**Fermi velocity, formation energy, density of states near the Fermi level and mean nearest-neighbour distance of crystals that contain copper: calculated values**

This table holds calculated Fermi velocity, formation energy, density of states near the Fermi level and mean nearest-neighbour distance for 15 crystals that contain copper. The calculations used r2SCAN and were run in GPAW.

```
crystal	mean Fermi velocity (×10⁵ m/s)	formation energy (eV/atom)	DOS within 0.2 eV of the Fermi level (states/eV per atom)	mean nearest-neighbour distance (Å)
BeCuS2 (P-4m2)	2.97	-0.707	0.559	2.146
MgCuPI (Pmm2)	3.30	-0.384	0.469	2.453
Al2CuIr (P4mm)	4.41	-0.449	0.389	2.514
Cu2Ag (P-3m1)	11.71	0.127	0.279	2.575
TiCu2W (P4mm)	2.29	0.180	1.078	2.597
AlCuAgPt (Pmmm)	7.80	-0.365	0.341	2.644
CuIr (WC type)	3.11	0.127	1.129	2.647
Ti2CuRu (P4/mmm)	2.76	-0.430	0.922	2.650
ScCu2 (I4/mmm)	5.33	-0.266	0.360	2.664
TiTaCu2 (Heusler)	2.15	0.089	1.112	2.667
MgCuSn (half-Heusler)	10.21	-0.193	0.332	2.677
CuPd2Sn (Heusler)	9.71	-0.389	0.365	2.719
InCu2Ag (F-43m)	13.39	0.064	0.257	2.720
NbCu (R-3m)	5.63	0.277	0.833	2.739
CuAu2Sn (Heusler)	9.83	0.043	0.255	2.851
```

The density of states near the Fermi level is highest for CuIr (1.129 states/eV per atom) and lowest for CuAu2Sn (0.255 states/eV per atom). Crystals with a higher density of states near the Fermi level mostly have a lower Fermi velocity.

An exception to this is Cu2Ag. Its density of states near the Fermi level (0.279 states/eV per atom) is higher than that of CuAu2Sn (0.255 states/eV per atom), yet its Fermi velocity (11.71 ×10⁵ m/s) is higher than the 9.83 ×10⁵ m/s of CuAu2Sn. Another exception concerns CuIr and TiCu2W: CuIr has the higher density of states near the Fermi level (1.129 states/eV per atom against 1.078 states/eV per atom), yet its Fermi velocity of 3.11 ×10⁵ m/s is higher than the 2.29 ×10⁵ m/s of TiCu2W. For the crystals that contain titanium, 3 in all, the mean density of states near the Fermi level comes to 1.037 states/eV per atom, against 0.464 states/eV per atom for the remaining ones.